For 16 crystals of space group Pm-3m, the minimum optical phonon frequency, heat capacity at 300 K and Grüneisen parameter were calculated with PET-OMAD-S, using UPET, and are summarised in the table.

<table>
<tr><th>crystal</th><th>min. optical phonon at Γ (cm⁻¹)</th><th>isobaric heat capacity at 300 K (J/(K·mol of atoms))</th><th>Grüneisen parameter at 300 K</th></tr>
<tr><td>Mg3ZnO4</td><td>191.2</td><td>19.83</td><td>1.80</td></tr>
<tr><td>Sr3PbO</td><td>70.3</td><td>24.36</td><td>1.52</td></tr>
<tr><td>InNi3N</td><td>126.5</td><td>22.33</td><td>2.02</td></tr>
<tr><td>SrB6</td><td>209.1</td><td>13.91</td><td>1.00</td></tr>
<tr><td>Ti3InN</td><td>172.4</td><td>21.79</td><td>1.61</td></tr>
<tr><td>LuRh3B</td><td>92.8</td><td>22.25</td><td>1.69</td></tr>
<tr><td>La3InN</td><td>51.1</td><td>24.31</td><td>1.06</td></tr>
<tr><td>Ca3GeN</td><td>116.4</td><td>23.11</td><td>1.25</td></tr>
<tr><td>Sc3AlC</td><td>183.0</td><td>21.65</td><td>1.13</td></tr>
<tr><td>TaO</td><td>113.8</td><td>20.26</td><td>1.60</td></tr>
<tr><td>LaRh3B</td><td>111.4</td><td>22.65</td><td>1.67</td></tr>
<tr><td>Sc3SnB</td><td>127.0</td><td>21.99</td><td>1.15</td></tr>
<tr><td>Ti3InN4</td><td>154.8</td><td>19.45</td><td>1.22</td></tr>
<tr><td>Sc3InB</td><td>108.3</td><td>22.54</td><td>0.77</td></tr>
<tr><td>Ca3TlN</td><td>99.2</td><td>23.61</td><td>1.09</td></tr>
<tr><td>Lu3InN</td><td>96.2</td><td>23.35</td><td>1.41</td></tr>
</table>

At the ends of the range of the minimum optical phonon frequency stand SrB6 (209.1 cm⁻¹) and La3InN (51.1 cm⁻¹). The heat capacity at 300 K and the minimum optical phonon frequency tend to move in opposite directions, a higher heat capacity at 300 K usually being accompanied by a lower minimum optical phonon frequency.

The tendency does not hold for Ca3GeN compared with LuRh3B. With heat capacity at 300 K values of 23.11 J/(K·mol of atoms) and 22.25 J/(K·mol of atoms), their minimum optical phonon frequencies are 116.4 cm⁻¹ and 92.8 cm⁻¹, so the minimum optical phonon frequency of Ca3GeN is higher. A further exception is found for Sc3SnB and TaO: Sc3SnB has the higher heat capacity at 300 K (21.99 J/(K·mol of atoms) against 20.26 J/(K·mol of atoms)), yet its minimum optical phonon frequency is higher (127.0 cm⁻¹ against 113.8 cm⁻¹).